# Minimum optical phonon frequency and elastic constant C11 across crystals of space group R3m

This brief covers 10 crystals of space group R3m. Their minimum optical phonon frequency and elastic constant C11, as listed in the table, were calculated with PBE in VASP.

| crystal | min. optical phonon at Γ (cm⁻¹) | C11 (GPa) |
|---|---|---|
| In4AsP2N | 35 | 97 |
| Mg2AsI | 42 | 53 |
| MgGeN2 | 154 | 244 |
| Si9Sn | 54 | 147 |
| Zn3Cd2SeS4 | 34 | 90 |
| Cd4HgS5 | 23 | 82 |
| AlCuSeS | 54 | 125 |
| Cd5Se4S | 25 | 72 |
| Mg4CdS5 | 37 | 87 |
| Mg2BeCd2Te5 | 22 | 55 |

- A higher minimum optical phonon frequency is, for the most part, accompanied by a higher elastic constant C11.
- The tendency does not hold for Mg2AsI and Zn3Cd2SeS4. Although Mg2AsI has a higher minimum optical phonon frequency (42 cm⁻¹, against 34 cm⁻¹ for Zn3Cd2SeS4), its elastic constant C11 of 53 GPa is lower than the 90 GPa of Zn3Cd2SeS4.
- Among the crystals listed, MgGeN2 has the highest minimum optical phonon frequency (154 cm⁻¹) and Mg2BeCd2Te5 the lowest (22 cm⁻¹).